Computed electronic permittivity and shear modulus, crystals that contain phosphorus

The data set covers 8 crystals that contain phosphorus. Their electronic permittivity and shear modulus are computed values, from r2SCAN calculations run in the unnamed code.

```
crystal             electronic relative permittivity  shear modulus (GPa)
Li4Zn4AsP3 (P-43m)                             9.080                   54
AlInAsP (Pmm2)                                 9.056                   39
Al2GaAsP2 (Imm2)                               8.361                   51
AlInP2 (P-4m2)                                 8.347                   42
Mg3P2 (P-3m1)                                  7.830                   30
Al2AsP (P3m1)                                  7.760                   47
Al2AsP (P-4m2)                                 7.752                   48
Al2AsP (F-43m)                                 7.746                   48
```

The highest shear modulus in the table belongs to Li4Zn4AsP3 (54 GPa), and the lowest to Mg3P2 (30 GPa). Sorting by shear modulus does not bring the values of electronic permittivity into any recognisable order.